**Crystals with the Heusler structure that contain ruthenium: entropy at 298 K, density and formation energy**

The table below gives entropy at 298 K, density and formation energy for 9 crystals with the Heusler structure that contain ruthenium, all calculated with PBEsol using Quantum ESPRESSO.

| crystal | entropy at 298 K (J/(K·mol of atoms)) | density (g/cm³) | formation energy (eV/atom) |
|---|---|---|---|
| Al2NiRu | 24.23 | 7.1 | −0.67 |
| NbAlRu2 | 25.84 | 9.3 | −0.63 |
| TaGaRu2 | 30.30 | 13.1 | −0.56 |
| LiAl2Ru | 23.30 | 5.0 | −0.47 |
| TiNbRu2 | 32.38 | 9.6 | −0.46 |
| Ga2IrRu | 32.96 | 13.3 | −0.42 |
| LiGa2Ru | 31.05 | 7.7 | −0.35 |
| AlRu2Mo | 29.60 | 9.7 | −0.29 |
| RuWGe2 | 39.11 | 12.5 | 0.13 |

Of all entries, RuWGe2 has the highest entropy at 298 K, at 39.11 J/(K·mol of atoms), and LiAl2Ru has the lowest, at 23.30 J/(K·mol of atoms). I see a general tendency for a higher density to go with a higher entropy at 298 K. One case against the trend: for TaGaRu2 the density is 13.1 g/cm³ and the entropy at 298 K is 30.30 J/(K·mol of atoms), for TiNbRu2 the density is 9.6 g/cm³ and the entropy at 298 K is 32.38 J/(K·mol of atoms). The higher density here comes with the lower entropy at 298 K. Of the entries, 4 contain aluminium. Their mean entropy at 298 K is 25.74 J/(K·mol of atoms), while the other crystals come to 33.16 J/(K·mol of atoms).